# Crystals that contain molybdenum: formation energy, density, bulk modulus and mean nearest-neighbour distance

The table covers 13 crystals that contain molybdenum. Their formation energy, density, bulk modulus and mean nearest-neighbour distance were obtained from calculations with MACE-MPA-0+D3(BJ) in MACE.

| crystal | structure | formation energy (eV/atom) | density (g/cm³) | bulk modulus (GPa) | mean nearest-neighbour distance (Å) |
|---|---|---|---|---|---|
| W2Mo2SeS7 | P3m1 | -0.931 | 6.59 | 70 | 2.4191 |
| W3MoTe2Se2S4 | Pm | -0.637 | 8.21 | 58 | 2.4828 |
| WMoSe4 | P-6m2 | -0.648 | 8.05 | 61 | 2.5370 |
| MoTeSe | P6_3mc | -0.468 | 7.48 | 49 | 2.6040 |
| WMoTeSe3 | C2/m | -0.529 | 8.26 | 63 | 2.5636 |
| Mo3Se2S4 | Cm | -0.890 | 5.71 | 81 | 2.4337 |
| W3MoSe2S6 | Cm | -0.869 | 7.46 | 66 | 2.4261 |
| MoTeSe | R3m | -0.468 | 7.57 | 53 | 2.6052 |
| W2Mo2SeS7 | Pm | -0.928 | 6.62 | 66 | 2.4121 |
| Mo4Te2SeS5 | Cm | -0.737 | 6.09 | 56 | 2.4715 |
| MoSeS | P-3m1 | -0.829 | 6.02 | 69 | 2.4508 |
| W3MoTe8 | Pmm2 | -0.138 | 9.34 | 45 | 2.7091 |
| WMoTeS3 | Pmn2_1 | -0.728 | 7.09 | 53 | 2.4569 |

Across the table, formation energy and mean nearest-neighbour distance largely rise together. Compare W3MoTe2Se2S4 and WMoSe4: formation energy -0.637 eV/atom and -0.648 eV/atom, mean nearest-neighbour distance 2.4828 Å and 2.5370 Å. Despite the higher formation energy, W3MoTe2Se2S4 has the smaller mean nearest-neighbour distance. The largest mean nearest-neighbour distance belongs to W3MoTe8 and the smallest mean nearest-neighbour distance to W2Mo2SeS7 (Pm).